Calculations with LDA in SIESTA 5.4.2 supplied the band gap, electron affinity and ionisation energy of the 10 films with (001) faces shown in the table. The geometries used here come from an earlier relaxation with PBEsol.

```
crystal,crystal structure,film,band gap (eV),electron affinity (eV),ionisation energy (eV)
HfGeO4(001),I4_1/a,10.4 Å,3.69,4.09,7.77
YNbO4(001),P2/c,5.3 Å,4.08,3.33,7.41
Al2O3(001),C2/m,16.4 Å,2.84,4.13,6.97
NaBH4(001),P4_2/nmc,11.6 Å,5.90,0.95,6.85
SiGeO4(001),P-42_1m,11.2 Å,0.85,5.70,6.55
SnO2(001),P4_2/mnm,4.8 Å,0.33,6.03,6.36
ZrTiO4(001),P2/c,7.6 Å,2.37,3.81,6.18
KF(001),rock salt,10.6 Å,5.84,0.33,6.17
WPbS4(001),I4_1/a,15.5 Å,0.70,5.36,6.06
Ba2PbO4(001),I4/mmm,13.3 Å,1.59,2.26,3.85
```

Among the crystals listed, NaBH4(001) has the largest band gap, at 5.90 eV, and SnO2(001) the smallest band gap, at 0.33 eV. Where the band gap is larger, the electron affinity is usually smaller. HfGeO4(001) has a larger band gap than Ba2PbO4(001) (3.69 eV against 1.59 eV), yet its electron affinity is larger, at 4.09 eV against 2.26 eV.